**Calculated density, formation energy and volume per atom of crystals that contain silicon**

This table gives density, formation energy and volume per atom for 17 crystals that contain silicon. They were computed in VASP at the LAK level. Unlike the other columns, the mean atomic mass follows directly from each formula.

| crystal | structure | density (g/cm³) | formation energy (eV/atom) | mean atomic mass (u) | volume per atom (Å³) |
|---|---|---|---|---|---|
| Si2Ge4SnPb | I-4 | 5.25 | 0.1234 | 84.1 | 26.616 |
| Si3GeSn2 | Cm | 4.22 | 0.1574 | 65.7 | 25.846 |
| SiSn | NiAs type | 5.23 | 0.7009 | 73.4 | 23.313 |
| Si2Sn | antifluorite | 4.16 | 1.1125 | 58.3 | 23.279 |
| SiGe | P-3m1 | 3.78 | 0.0499 | 50.4 | 22.145 |
| Si3Ge2C | P3m1 | 3.69 | 0.3896 | 40.3 | 18.136 |
| YRu2Si2 | I4/mmm | 6.84 | -0.9478 | 69.4 | 16.866 |
| Ti3NiSi8 | Pm-3m | 3.52 | 0.0218 | 35.6 | 16.765 |
| W2SiGe | Cmmm | 12.87 | 0.4976 | 117.1 | 15.107 |
| CoIr2RuSi8 | P2/m | 7.30 | -0.3040 | 64.1 | 14.582 |
| HfTiWSi6 | P2 | 7.34 | -0.3040 | 64.3 | 14.550 |
| Mo2Si3Ge | Amm2 | 6.88 | -0.2712 | 58.1 | 14.031 |
| CoPtSiGe | P4mm | 10.61 | -0.0766 | 88.7 | 13.881 |
| SiCO4 | F-43m | 2.18 | -1.7963 | 17.3 | 13.236 |
| WSiC2 | P3m1 | 8.36 | 0.1931 | 59.0 | 11.716 |
| La2ZnSiO6 | R-3 | 6.70 | -3.1774 | 46.7 | 11.588 |
| HfSiO4 | I4_1/amd | 6.92 | -3.5491 | 45.1 | 10.817 |

Si2Ge4SnPb has the largest volume per atom, 26.616 Å³, while HfSiO4 has the smallest, 10.817 Å³. Crystals with a larger volume per atom mostly have a higher formation energy as well. YRu2Si2 and WSiC2 go against this tendency. The volume per atom of YRu2Si2 is larger (16.866 Å³ against 11.716 Å³), yet its formation energy is lower: -0.9478 eV/atom against 0.1931 eV/atom.